**Melting point and linear thermal expansion coefficient at 300 K of crystals of the CsCl type, a worked exercise**

The melting point and linear thermal expansion coefficient at 300 K of 8 crystals of the CsCl type appear in the table that follows. They come from calculations with PBEsol, carried out in VASP 6.6.1. Melting points come from a machine-learned potential, with a correction to PBEsol.

| crystal | melting point (K) | linear thermal expansion at 300 K (×10⁻⁶/K) |
|---|---|---|
| AlCo | 2207 | 9.16 |
| YAu | 1792 | 13.59 |
| MgPd | 1632 | 14.86 |
| CaHg | 1186 | 21.64 |
| YCu | 1232 | 12.88 |
| LaHg | 1437 | 12.62 |
| MgAg | 1098 | 20.64 |
| ZrRu | 2290 | 6.42 |

At one end of the range of linear thermal expansion coefficients at 300 K stands CaHg, with 21.64 ×10⁻⁶/K. At the other end is ZrRu, with 6.42 ×10⁻⁶/K. The linear thermal expansion coefficient at 300 K and the melting point broadly move in opposite directions: the crystals with a larger linear thermal expansion coefficient at 300 K are, for the most part, those with a lower melting point. Compare YAu with LaHg: YAu has the larger linear thermal expansion coefficient at 300 K, 13.59 ×10⁻⁶/K as against 12.62 ×10⁻⁶/K, and yet its melting point (1792 K) is higher than that of LaHg (1437 K).